# Overview of transverse speed of sound and Poisson's ratio in crystals that contain scandium

The values of transverse speed of sound and Poisson's ratio shown here for 9 crystals that contain scandium come from SevenNet-l3i5 calculations carried out in SevenNet 0.13.0.

```
crystal     structure  transverse speed of sound (km/s)  Poisson's ratio
Sc2AlGaN4          Cm                             4.698             0.28
Sc3In2N5         C2/m                             3.975             0.28
YSc2In2N5        Imm2                             3.813             0.27
ScTaO4           Cmmm                             3.655             0.30
Sc3InO6            Cm                             3.223             0.35
ScAl2GaO6          Cm                             3.157             0.37
ScHfTiCuO6         R3                             2.878             0.34
Y3ScS4          Pm-3m                             2.615             0.36
Sc4Se3O3          R32                             2.428             0.38
```

In this set, Sc4Se3O3 has the lowest transverse speed of sound, at 2.428 km/s, and Sc2AlGaN4 the highest transverse speed of sound, at 4.698 km/s. Broadly speaking, crystals whose Poisson's ratio is higher mostly have a lower transverse speed of sound. This does not hold for Sc2AlGaN4 and YSc2In2N5. The Poisson's ratio of Sc2AlGaN4 is higher (0.28 against 0.27), but its transverse speed of sound of 4.698 km/s is higher than the 3.813 km/s of YSc2In2N5. The 3 crystals that contain nitrogen have a mean transverse speed of sound of 4.162 km/s, compared with 2.993 km/s for the rest.

Calculations of this kind do not show whether all of these crystals can be made, and some of them exist only on paper.